Calculated band gap, ionisation energy and electron affinity for films with (110) faces

The band gap, ionisation energy and electron affinity of 14 films with (110) faces follow. They were calculated with SIESTA, using LDA. The geometries come from an earlier relaxation with r2SCAN.

<table>
<tr><th>crystal</th><th>crystal structure</th><th>film</th><th>band gap (eV)</th><th>ionisation energy (eV)</th><th>electron affinity (eV)</th></tr>
<tr><td>Sr2SeS(110)</td><td>P4/mmm</td><td>9.3 Å</td><td>2.509</td><td>4.32</td><td>1.8</td></tr>
<tr><td>Cs2TlMoF6(110)</td><td>Fm-3m</td><td>6.8 Å</td><td>1.081</td><td>2.94</td><td>1.9</td></tr>
<tr><td>NbN(110)</td><td>I4_1md</td><td>17.5 Å</td><td>0.248</td><td>2.92</td><td>2.7</td></tr>
<tr><td>NaLiSiH6(110)</td><td>F-43m</td><td>10.0 Å</td><td>1.527</td><td>4.72</td><td>3.2</td></tr>
<tr><td>Mg2SeS(110)</td><td>P4/mmm</td><td>10.6 Å</td><td>2.297</td><td>5.58</td><td>3.3</td></tr>
<tr><td>LiGe2N3(110)</td><td>Cmc2_1</td><td>14.3 Å</td><td>2.578</td><td>5.88</td><td>3.3</td></tr>
<tr><td>AlN(110)</td><td>rock salt</td><td>10.0 Å</td><td>1.198</td><td>4.77</td><td>3.6</td></tr>
<tr><td>ScNiSb(110)</td><td>half-Heusler</td><td>8.5 Å</td><td>0.165</td><td>3.84</td><td>3.7</td></tr>
<tr><td>ZrTiO4(110)</td><td>C2/m</td><td>3.7 Å</td><td>3.708</td><td>7.54</td><td>3.8</td></tr>
<tr><td>Pb2TeSe(110)</td><td>P4mm</td><td>9.5 Å</td><td>0.616</td><td>4.90</td><td>4.3</td></tr>
<tr><td>GaN(110)</td><td>zinc blende</td><td>8.0 Å</td><td>1.563</td><td>5.92</td><td>4.4</td></tr>
<tr><td>SnSiO4(110)</td><td>C222_1</td><td>10.2 Å</td><td>2.450</td><td>8.60</td><td>6.1</td></tr>
<tr><td>BN(110)</td><td>zinc blende</td><td>3.8 Å</td><td>0.349</td><td>6.51</td><td>6.2</td></tr>
<tr><td>TaRhO4(110)</td><td>I4_1md</td><td>9.5 Å</td><td>0.293</td><td>6.67</td><td>6.4</td></tr>
</table>

TaRhO4(110) has the largest electron affinity in the table, 6.4 eV. Sr2SeS(110) has the smallest electron affinity, 1.8 eV. There is a positive tendency. Where the electron affinity is larger, the ionisation energy is mostly higher too. Compare ScNiSb(110) and Mg2SeS(110). The electron affinity of ScNiSb(110) is larger: 3.7 eV against 3.3 eV. But its ionisation energy is lower: 3.84 eV against 5.58 eV.